Calculated mean nearest-neighbour distance, density and band gap of crystals of space group Cc that contain phosphorus

For 15 crystals of space group Cc that contain phosphorus, the table gives mean nearest-neighbour distance, density and band gap. The values come from PBEsol calculations run in VASP 6.6.1.

| crystal | mean nearest-neighbour distance (Å) | density (g/cm³) | band gap (eV) |
|---|---|---|---|
| PNO | 1.5781 | 2.7 | 5.00 |
| Al2GaP3 | 2.3618 | 2.9 | 1.46 |
| Al3As2P | 2.4016 | 3.3 | 1.34 |
| Ga3AsP2 | 2.3671 | 4.6 | 1.34 |
| Al2AsP | 2.3915 | 3.1 | 1.32 |
| ScAlAsP | 2.4386 | 3.1 | 1.20 |
| CdSiAsP | 2.3546 | 4.6 | 1.09 |
| Ga3P2N | 2.0955 | 4.7 | 1.07 |
| Al3BP4 | 2.1671 | 2.5 | 0.95 |
| Ga3As2P | 2.3883 | 5.0 | 0.87 |
| In3AsP2 | 2.5592 | 5.1 | 0.25 |
| In2CdSnAs3P | 2.5770 | 5.4 | 0.00 |
| TaNb3P4 | 2.5152 | 7.8 | 0.00 |
| Nb3AsP2 | 2.5189 | 7.2 | 0.00 |
| TaNb2P3 | 2.5147 | 8.2 | 0.00 |

On the whole, band gap runs against density: where the density is higher, the band gap tends to be smaller. The trend does not hold for Ga3AsP2 and Al3BP4. Although the density of Ga3AsP2 is higher (4.6 g/cm³ versus 2.5 g/cm³), its band gap is larger (1.34 eV versus 0.95 eV). The 3 crystals that contain niobium have a mean band gap of 0.00 eV, the others one of 1.32 eV.